Net spin moment per atom and degree of spin polarisation near the Fermi level for a set of crystals of space group P6_3/mmc

This table gives calculated values of net spin moment per atom and degree of spin polarisation near the Fermi level for 17 crystals of space group P6_3/mmc. The calculations were done with r2SCAN in VASP 6.6.1. The crystal structures used here had already been relaxed with PBEsol, which is a different method. Bear in mind that the mean atomic mass needs no calculation of this kind, since it comes straight from the formula.

| crystal | net moment per atom (μB) | mean atomic mass (u) | degree of spin polarisation (%) |
|---|---|---|---|
| Mn2Sn | 2.19 | 76.20 | 36.02 |
| Mn3Sn | 2.08 | 70.88 | 20.34 |
| MnGaFe | 1.95 | 60.17 | 2.04 |
| Co | 1.77 | 58.93 | 63.84 |
| MnFeGe | 1.56 | 61.14 | 53.77 |
| Co3Ni | 1.50 | 58.87 | 55.63 |
| MnSi | 1.39 | 41.51 | 16.73 |
| MnAlPt | 1.31 | 92.33 | 4.53 |
| MnOsSn | 1.22 | 121.29 | 33.47 |
| ScMnO3 | 0.80 | 29.58 | 97.16 |
| MnSbO3 | 0.80 | 44.94 | 96.90 |
| BaMnS3 | 0.60 | 57.69 | 45.68 |
| CrMo2N | 0.60 | 64.48 | 30.15 |
| Zr2VN | 0.46 | 61.85 | 2.71 |
| Co3Mo | 0.38 | 68.19 | 21.23 |
| NaNiO2 | 0.25 | 28.42 | 100.00 |
| InNi3 | 0.20 | 72.72 | 62.35 |

For these crystals, the degree of spin polarisation near the Fermi level and the net spin moment per atom do not appear to be related in any clear way. Of the crystals in the table, Mn2Sn has the largest net spin moment per atom, at 2.19 μB, and InNi3 has the smallest, at 0.20 μB. Among the crystals in the table, 3 contain tin. Their mean net spin moment per atom is 1.83 μB, whereas the mean for the others is 0.97 μB.